Table of surface energy and density of states near the Fermi level for films with (0001) faces that contain oxygen

Listed below are 7 films with (0001) faces that contain oxygen and their surface energy and density of states near the Fermi level, each computed in VASP with PBEsol.

```
crystal        crystal structure    film  surface energy (J/m²)  DOS within 0.2 eV of the Fermi level (states/eV per atom)
Ti2O3(0001)                 R-3c   6.9 Å                   1.84                                                        1.2
TiCoO3(0001)                 R-3  18.4 Å                   0.91                                                        0.7
Pr2O3(0001)                P-3m1   5.9 Å                   0.80                                                        2.3
Mo2As2O(0001)               R-3m  18.9 Å                   0.75                                                        0.8
TiOF(0001)                  R-3m  17.3 Å                   0.24                                                        0.7
InCu3O2(0001)               R-3m  16.2 Å                   0.15                                                        0.1
InAu3O2(0001)               R-3m  13.5 Å                   0.13                                                        0.0
```

A broad positive relation between surface energy and density of states near the Fermi level is observed: a higher surface energy mostly goes with a higher density of states near the Fermi level. This does not hold for TiCoO3(0001) compared with Mo2As2O(0001). With a higher surface energy, 0.91 J/m² versus 0.75 J/m², TiCoO3(0001) nonetheless has a lower density of states near the Fermi level, 0.7 states/eV per atom versus 0.8 states/eV per atom. Of the crystals listed, Pr2O3(0001) has the highest density of states near the Fermi level, 2.3 states/eV per atom, and InAu3O2(0001) has the lowest density of states near the Fermi level, 0.0 states/eV per atom.